Surface energy and ionisation energy of selected films that contain hafnium

Here are surface energy and ionisation energy of 12 films that contain hafnium. Every number comes from a PBEsol calculation in the unnamed plane-wave code.

| crystal | crystal structure | film | surface energy (J/m²) | ionisation energy (eV) |
|---|---|---|---|---|
| HfTiO4(100) | C2/m | 6.0 Å | 0.65 | 7.7 |
| HfSiO4(010) | Cmmm | 6.5 Å | 1.05 | 7.3 |
| Hf2CN4(11-20) | P-3m1 | 8.8 Å | 1.45 | 5.0 |
| Na2HfZnO4(010) | C2/m | 4.7 Å | 1.68 | 4.0 |
| MgHfIn2O6(11-20) | P-3m1 | 7.0 Å | 0.86 | 5.9 |
| SrHfO3(100) | Pnma | 5.8 Å | 1.20 | 5.0 |
| Sr2ZrHfO6(100) | I4/m | 5.7 Å | 1.10 | 5.3 |
| HfTiSi4(110) | F222 | 6.3 Å | 2.38 | 4.1 |
| HfGeO4(101) | I4_1/a | 4.4 Å | 1.22 | 7.1 |
| HfCu2Se3(110) | C2/m | 7.5 Å | 0.59 | 5.3 |
| KLaHf2O6(100) | I-42m | 11.4 Å | 1.17 | 6.0 |
| HfNiGe(110) | half-Heusler | 12.3 Å | 2.42 | 4.1 |

In most cases, the crystal with the higher surface energy has the lower ionisation energy. HfGeO4(101) goes against this: its surface energy is higher than that of HfCu2Se3(110) (1.22 J/m² against 0.59 J/m²), yet its ionisation energy is higher (7.1 eV against 5.3 eV). SrHfO3(100) and HfGeO4(101) have nearly the same surface energy (1.20 J/m² and 1.22 J/m²) but clearly different ionisation energy (5.0 eV and 7.1 eV).